We report here the maximum atomic spin moment, gap between filled and empty levels and change in volume per atom of 7 point defects in crystals that contain hafnium, as calculated at the r2SCAN+rVV10 level in the unnamed code.

\begin{tabular}{lrrrrr}
\hline
crystal & crystal structure & defect & max. spin moment of an atom (μB) & gap between filled and empty levels (eV) & change in volume (\%) \\
\hline
HfSe2 & CdI2 type & 25\% Ru & 1.1 & 0.000 & -5.601 \\
Zr2HfTiO8 & C222 & 25\% V & 0.8 & 1.005 & -2.834 \\
HfO2 & P4\_2/nmc & 25\% Fe & 3.2 & 0.668 & -1.020 \\
HfSiO4 & I4\_1/amd & Cu-doped, cell of 48 atoms & 1.1 & 0.000 & -0.500 \\
HfS3 & P2\_1/m & Si-doped, cell of 32 atoms & 0.6 & 0.379 & 0.526 \\
Hf3N4 & I-43d & Ir-doped, cell of 28 atoms & 0.4 & 0.067 & 0.864 \\
HfS2 & CdI2 type & Ba-doped, cell of 27 atoms & 0.3 & 0.121 & 4.646 \\
\hline
\end{tabular}

Crystals that contain oxygen, of which there are 3, show a mean gap between filled and empty levels of 0.558 eV, against 0.142 eV for the rest of the table. We find no evident correlation between the change in volume per atom and the gap between filled and empty levels across these crystals.